# Calculated electron affinity and minimum direct gap of films that contain silicon

This table collects PBEsol results for the electron affinity and minimum direct gap of 10 films that contain silicon. I performed the calculations with VASP.

```
crystal         crystal structure                               film  electron affinity (eV)  minimum direct gap (eV)
SiGe2Cl(001)                    –  10 Å, H-capped, Cl at the surface                     5.1                    0.659
Si6P2N4O3(010)                  –              8 Å, P at the surface                     4.0                    1.417
SiSn(100)                    Pmma                    4.2 Å, H-capped                     3.9                    0.272
Si2Sn(100)               I4_1/amd                    4.1 Å, H-capped                     3.5                    1.233
SiGe(100)                    Pmma                    7.9 Å, H-capped                     3.4                    1.185
SiGe2Sn(100)               Pmn2_1                    4.1 Å, H-capped                     3.1                    1.910
Si5Ge(100)                   Imm2                    3.9 Å, H-capped                     3.1                    1.987
Si3Ge(100)                 Pmn2_1                    3.9 Å, H-capped                     3.0                    2.021
HfSiC2(11-20)                   –            10 Å, Hf at the surface                     3.0                    0.953
Si2CN4(100)                  Aea2                              8.3 Å                     2.9                    3.688
```

A larger electron affinity mostly goes along with a smaller minimum direct gap in this set. An exception is found for Si6P2N4O3(010) and HfSiC2(11-20): the electron affinity of Si6P2N4O3(010) is larger (4.0 eV against 3.0 eV), yet its minimum direct gap is larger (1.417 eV against 0.953 eV). I find the largest minimum direct gap for Si2CN4(100) and the smallest for SiSn(100), at 3.688 eV and 0.272 eV respectively.